**Formation energy and longitudinal speed of sound for crystals that contain tantalum**

Listed below are 9 crystals that contain tantalum with their formation energy and longitudinal speed of sound, all calculated with MACE-MPA-0 in MACE 0.3.16.

\begin{tabular}{lrr}
\hline
crystal & formation energy (eV/atom) & longitudinal speed of sound (km/s) \\
\hline
ZrTa3Si4 (Cmc2\_1) & -0.5538 & 5.58 \\
Lu2TaAsO8 (Cm) & -2.8526 & 5.57 \\
HfTiTaN3 (P-3m1) & -1.5209 & 6.04 \\
TaMoAs4 (P2/m) & -0.3631 & 5.41 \\
Ta4Nb2C3 (Cm) & -0.5579 & 5.79 \\
Ta4NbV3C4 (Pm) & -0.5494 & 5.80 \\
ZrTaSi2Ge2 (C2) & -0.4023 & 6.22 \\
TaVC2 (P2/m) & -0.5359 & 7.26 \\
Ta3SnTe6 (P6\_3/mcm) & -0.2663 & 2.81 \\
\hline
\end{tabular}

Sorted by longitudinal speed of sound, the crystals fall in no recognizable order of formation energy. Values of formation energy range from -2.8526 eV/atom for Lu2TaAsO8 up to -0.2663 eV/atom for Ta3SnTe6.